Minimum optical phonon frequency, formation energy and volume per atom for crystals of space group I4/mmm

15 crystals of space group I4/mmm, each with its minimum optical phonon frequency, formation energy and volume per atom. The numbers come from my PET-OMAD-S calculations in UPET 0.3.1.

| crystal | min. optical phonon at Γ (cm⁻¹) | formation energy (eV/atom) | volume per atom (Å³) |
|---|---|---|---|
| Hf2TiC3 | 125 | -0.9362 | 11.553 |
| ZrPd2 | 129 | -0.7726 | 16.745 |
| Ta4NbC5 | 77 | -0.6788 | 10.956 |
| BaN2 | 219 | -0.6535 | 17.942 |
| LaScSi | 92 | -0.6095 | 24.318 |
| MoSi2 | 274 | -0.5984 | 13.276 |
| TaGe2 | 153 | -0.2422 | 15.923 |
| TaAl2Ru | 115 | -0.2252 | 15.061 |
| Cu3BrCl2 | -79 | -0.2078 | 16.597 |
| NaLi2Ga2 | 49 | -0.0448 | 20.571 |
| WGe2 | 167 | -0.0316 | 14.907 |
| Ta8Au | 67 | -0.0295 | 17.547 |
| NbW4 | 100 | -0.0258 | 16.043 |
| KAu2BN2 | -167 | 0.3439 | 14.854 |
| Re2Pb | 44 | 0.5992 | 18.024 |

LaScSi has the largest volume per atom in the table, 24.318 Å³. Ta4NbC5 has the smallest, 10.956 Å³. Sorting by volume per atom gives no clear order in the minimum optical phonon frequency.

In this table I list a negative frequency where the mode is imaginary. An imaginary mode means the structure is not stable in this form.